# Results for crystals that contain arsenic: density and volume per atom

The table lists density and volume per atom for 13 crystals that contain arsenic, calculated with PET-OMAD-S in UPET.

\begin{tabular}{lrrr}
\hline
crystal & structure & density (g/cm³) & volume per atom (Å³) \\
\hline
In4As3P & Amm2 & 5.392 & 27.523 \\
AlIn4As3P2 & R3m & 4.940 & 25.981 \\
Ga2In2AsN3 & R3m & 6.309 & 15.990 \\
BiAs & C2/m & 8.643 & 27.271 \\
Al7GaAs6P2 & Imm2 & 3.595 & 22.231 \\
GaIn3Sb2As2 & Cm & 5.618 & 29.836 \\
K2Be2SbAs & P-6m2 & 3.295 & 24.601 \\
GaSb3As3P & Pmm2 & 6.092 & 23.536 \\
Al2Ga3AsP4 & R3m & 3.700 & 20.735 \\
RbRuMoAs2 & I-4m2 & 6.362 & 22.567 \\
ZnGeAs2 & Aem2 & 5.309 & 22.510 \\
MgBe2As2 & P-3m1 & 4.059 & 15.724 \\
AsF3 & Fm-3m & 5.672 & 9.656 \\
\hline
\end{tabular}

Knowing the volume per atom of a crystal in this set says little about its density. Density is the mean atomic mass divided by the volume per atom. With the mass in u and the volume in Å³, multiplying this ratio by 1.6605 gives the density in g/cm³. The largest volume per atom in the table belongs to GaIn3Sb2As2 (29.836 Å³), the smallest to AsF3 (9.656 Å³).